**Computed values of transverse speed of sound and maximum zone-centre phonon frequency without LO shift in crystals of three elements**

Each row of the table is one of 9 crystals of three elements. The columns hold transverse speed of sound and maximum zone-centre phonon frequency without LO shift. These were obtained from calculations with MACE-MPA-0 in MACE 0.3.16.

| crystal | structure | transverse speed of sound (km/s) | max. phonon at Γ, no LO shift (cm⁻¹) |
|---|---|---|---|
| AlGaO3 | R3c | 4.7 | 687 |
| Mg2ZrO4 | spinel | 3.6 | 689 |
| ErWO4 | Cmmm | 3.0 | 764 |
| YGa5N6 | Cm | 2.9 | 650 |
| SrPbO3 | cubic perovskite | 2.8 | 609 |
| MnFeCo2 | Imm2 | 2.6 | 265 |
| La2Ga8Co | P4/mmm | 2.6 | 224 |
| CoPtB | Ima2 | 1.9 | 451 |
| SiSnS4 | P2 | 1.5 | 453 |

Sorting by maximum zone-centre phonon frequency without LO shift gives a rough picture of the transverse speed of sound. Crystals with a higher maximum zone-centre phonon frequency without LO shift mostly also have a higher transverse speed of sound. The tendency does not hold for every pair. For SiSnS4, the maximum zone-centre phonon frequency without LO shift is higher than for La2Ga8Co (453 cm⁻¹ and 224 cm⁻¹), but the transverse speed of sound is lower (1.5 km/s and 2.6 km/s). The 4 crystals that contain oxygen have a mean transverse speed of sound of 3.5 km/s. The other crystals have a mean transverse speed of sound of 2.3 km/s. The transverse speed of sound ranges from 1.5 km/s for SiSnS4 to 4.7 km/s for AlGaO3.